Calculated with HISS in the unnamed plane-wave code, the mean nearest-neighbour distance and maximum zone-centre phonon frequency without LO shift of 12 crystals of two elements are collected in the table below.

| crystal | structure | mean nearest-neighbour distance (Å) | max. phonon at Γ, no LO shift (cm⁻¹) |
|---|---|---|---|
| Zr3In | I4/mmm | 3.081 | 221.1 |
| TaPd | CsCl type | 2.776 | 96.4 |
| BaSi2 | CdI2 type | 2.726 | 427.0 |
| NiSn | CsCl type | 2.718 | 129.6 |
| PtMo | Pmma | 2.700 | 238.9 |
| Cu2Ru | CdI2 type | 2.575 | 223.8 |
| Re3Si | Pm-3n | 2.473 | 315.0 |
| ZnS | P6_3mc | 2.334 | 355.5 |
| ZrN | rock salt | 2.277 | 522.2 |
| MnO | wurtzite | 2.065 | 488.1 |
| RuO2 | rutile | 1.880 | 797.9 |
| MgO2 | Pa-3 | 1.650 | 1050.0 |

At 3.081 Å, the mean nearest-neighbour distance of Zr3In is the largest in the set, and at 1.650 Å, that of MgO2 is the smallest. In most pairs, the crystal with the larger mean nearest-neighbour distance has the lower maximum zone-centre phonon frequency without LO shift. Compare BaSi2 with Cu2Ru: the mean nearest-neighbour distance is 2.726 Å against 2.575 Å, while the maximum zone-centre phonon frequency without LO shift is 427.0 cm⁻¹ against 223.8 cm⁻¹, so BaSi2 has the higher maximum zone-centre phonon frequency without LO shift despite the larger mean nearest-neighbour distance.